Computed band gaps of crystals of space group Imm2 that contain selenium

This table gives the band gaps of 7 crystals of space group Imm2 that contain selenium. The values are results of calculations with MS2 in VASP 6.6.1. The geometries were not relaxed with the same method. They had been relaxed with r2SCAN in advance. The mean atomic mass depends only on the formula. It is therefore not an outcome of the calculations.

\begin{tabular}{lrr}
\hline
crystal & mean atomic mass (u) & band gap (eV) \\
\hline
Hg3Te2Se & 155.99 & 0.00 \\
Hg3TeSeS & 140.07 & 0.00 \\
CdHg2TeSeS & 125.37 & 0.00 \\
Mg5ZnCdSe7 & 60.87 & 0.58 \\
Cd3TeSeS & 95.98 & 0.80 \\
Cd3Te2Se & 111.90 & 0.81 \\
Zn3Te2Se & 88.39 & 1.34 \\
\hline
\end{tabular}

An inverse trend is visible. Crystals with a larger band gap mostly show a lower mean atomic mass. Compare Cd3Te2Se and Mg5ZnCdSe7. The band gap of Cd3Te2Se is larger, at 0.81 eV against 0.58 eV. Yet its mean atomic mass is higher: 111.90 u against 60.87 u. A single element changes in the series Zn3Te2Se 1.34 eV, Cd3Te2Se 0.81 eV, Hg3Te2Se 0.00 eV, each time to the one below it. The band gap goes down each time.